**Calculated volume per atom, band gap and density of crystals of space group R3m that contain lead**

Using CP2K 2026.2, I obtained the volume per atom, band gap and density of 7 crystals of space group R3m that contain lead at the optB88-vdW level. These calculated values are listed in the table. The mean atomic mass is given for reference and comes from the chemical formula, not from any calculation.

| crystal | volume per atom (Å³) | band gap (eV) | mean atomic mass (u) | density (g/cm³) |
|---|---|---|---|---|
| ZnSiPbS4 | 23.59 | 0.000 | 61.3 | 4.3 |
| Cd3PbS4 | 28.61 | 1.176 | 84.1 | 4.9 |
| Cd2Pb2TeS3 | 33.91 | 0.603 | 107.9 | 5.3 |
| PbIBr | 40.41 | 2.436 | 138.0 | 5.7 |
| SrPbSbI | 39.74 | 1.272 | 135.9 | 5.7 |
| SiPb3 | 38.07 | 0.000 | 162.4 | 7.1 |
| GePb4C5 | 17.63 | 0.000 | 96.1 | 9.1 |

I observe a general tendency for the volume per atom to be larger in crystals whose mean atomic mass is higher, with some exceptions. The trend breaks down for SiPb3 relative to PbIBr. Its mean atomic mass is higher, at 162.4 u against 138.0 u, but its volume per atom is smaller, at 38.07 Å³ against 40.41 Å³. The calculated volume per atom is smallest for GePb4C5, with 17.63 Å³, and largest for PbIBr, with 40.41 Å³.